Below are the volume per atom and density of 13 crystals that contain germanium. They were calculated, not measured. The method was PBEsol, and the program was VASP. The mean atomic mass depends only on the formula. It is not an output of the calculations.

| crystal | structure | volume per atom (Å³) | density (g/cm³) | mean atomic mass (u) |
|---|---|---|---|---|
| Ta6NiGe2 | P-62m | 16.2 | 14.68 | 143 |
| Ir4Si3Ge | Pm | 14.4 | 13.34 | 116 |
| Mn2CoPdGe2 | P-6m2 | 12.9 | 8.99 | 70 |
| Sc3ZrHf4Si4Ge4 | Cm | 17.6 | 7.94 | 84 |
| CoNiSiGe | Pmmm | 11.4 | 7.94 | 55 |
| ZrHfGeSe6 | P3m1 | 21.4 | 7.03 | 91 |
| MgCuGeSnO6 | R3 | 10.5 | 5.92 | 38 |
| Ge2C | Imma | 15.0 | 5.80 | 52 |
| SiGe6Sn3 | R3m | 26.0 | 5.25 | 82 |
| Y3SiGeF | Pmm2 | 22.9 | 4.68 | 64 |
| MgGeCS | Pmm2 | 16.7 | 3.52 | 35 |
| Si14GePb | P-4m2 | 21.1 | 3.31 | 42 |
| SiGeO4 | P312 | 16.6 | 2.74 | 27 |

The density ranges from 2.74 g/cm³ for SiGeO4 to 14.68 g/cm³ for Ta6NiGe2. The density and the mean atomic mass tend to rise together. This holds for most, though not necessarily all, entries.

Mn2CoPdGe2 and ZrHfGeSe6 go against this tendency. Mn2CoPdGe2 has the higher density, 8.99 g/cm³ against 7.03 g/cm³. Yet its mean atomic mass is lower, 70 u against 91 u. ZrHfGeSe6 is less dense than Mn2CoPdGe2, although its atoms are heavier. The reason is the space per atom. Each atom of ZrHfGeSe6 occupies 21.4 Å³. In Mn2CoPdGe2 the value is 12.9 Å³.